**Band gaps for crystals of space group Fm-3m**

For 8 crystals of space group Fm-3m I ran G0W0@PBE calculations in VASP 6.6.1. The table gives the resulting band gaps. The structures were relaxed beforehand with PBE. Unlike the other columns, the mean atomic mass needs no calculation. The formula gives it.

```
crystal,band gap (eV),mean atomic mass (u)
Ba2NbAlO6,4.433,49
Ba2LaNbO6,4.349,60
Li6Br3N,3.612,30
Cs2PtCl6,4.487,75
Rb2SnCl6,5.118,56
Ca2ZrTiO6,4.009,32
Rb2TeCl6,4.361,57
Sr2FeH6,2.399,26
```

The band gap is largest for Rb2SnCl6, with 5.118 eV, and smallest for Sr2FeH6, with 2.399 eV. A larger band gap tends to go with a higher mean atomic mass, though not in every case.

Compare Ba2NbAlO6 and Ba2LaNbO6. The band gap of Ba2NbAlO6 is larger (4.433 eV against 4.349 eV), but its mean atomic mass, 49 u, is lower than that of Ba2LaNbO6, 60 u. Crystals that contain chlorine (3 of them) show a mean band gap of 4.655 eV. The others show 3.760 eV. Compare Ba2NbAlO6 and Cs2PtCl6: band gap 4.433 eV and 4.487 eV, nearly equal. Mean atomic mass 49 u and 75 u, clearly apart.